Computed with PBE (VASP): volume per atom and formation energy for 9 crystals of space group Cmcm.

| crystal | volume per atom (Å³) | formation energy (eV/atom) |
|---|---|---|
| Na2AgAs | 23.44 | −0.39 |
| ErIn3Co2 | 19.19 | −0.14 |
| Tm3Fe2Ge3 | 18.70 | −0.63 |
| Sc3Mn2Ge3 | 17.64 | −0.60 |
| ZrNi | 16.80 | −0.47 |
| Tm2Al9Co3 | 15.57 | −0.56 |
| SrCo3Ni2As3 | 14.96 | −0.44 |
| Ti2Co2MoSi3 | 13.39 | −0.70 |
| CaTi2PbO6 | 12.02 | −2.72 |

A higher formation energy usually goes with a larger volume per atom. An exception: SrCo3Ni2As3 has a higher formation energy than Tm3Fe2Ge3 (−0.44 eV/atom, −0.63 eV/atom), and still its volume per atom is smaller (14.96 Å³, 18.70 Å³). ErIn3Co2 tops the table in formation energy with −0.14 eV/atom, while CaTi2PbO6 sits at the bottom with −2.72 eV/atom. Not all of these crystals are known to be makeable, and some exist only as calculations. These results don't settle that.